**Properties of crystals of space group P4/nmm: elastic constant C12, density, Drude plasma energy and elastic constant C11**

Listed here are 11 crystals of space group P4/nmm with their elastic constant C12, density, Drude plasma energy and elastic constant C11. The values were calculated with PBEsol, using VASP 6.6.1.

| crystal | C12 (GPa) | density (g/cm³) | Drude plasma energy (eV) | C11 (GPa) |
|---|---|---|---|---|
| TaRuN | 282 | 13.896 | 5.3 | 555 |
| TiTaCu | 134 | 10.681 | 5.2 | 214 |
| TiWN | 228 | 11.599 | 5.2 | 451 |
| TiCu | 118 | 6.690 | 4.4 | 197 |
| HfTiSi | 143 | 8.422 | 3.9 | 188 |
| TiVGe | 197 | 6.481 | 3.8 | 188 |
| ScHfAl | 77 | 6.492 | 2.8 | 101 |
| ScTiSi | 107 | 3.800 | 2.8 | 142 |
| LaGaRu | 67 | 7.769 | 2.6 | 151 |
| MoSiGe | 119 | 7.734 | 2.3 | 372 |
| NaAlSi | 50 | 2.104 | 2.0 | 72 |

No crystal in the table exceeds the elastic constant C12 of TaRuN, which is 282 GPa, and none falls below that of NaAlSi, which is 50 GPa. As a rule, though not without exceptions, the crystals whose elastic constant C11 is higher also have the higher elastic constant C12. Compared with TiVGe, MoSiGe has the higher elastic constant C11 (372 GPa against 188 GPa) and yet the lower elastic constant C12 (119 GPa against 197 GPa).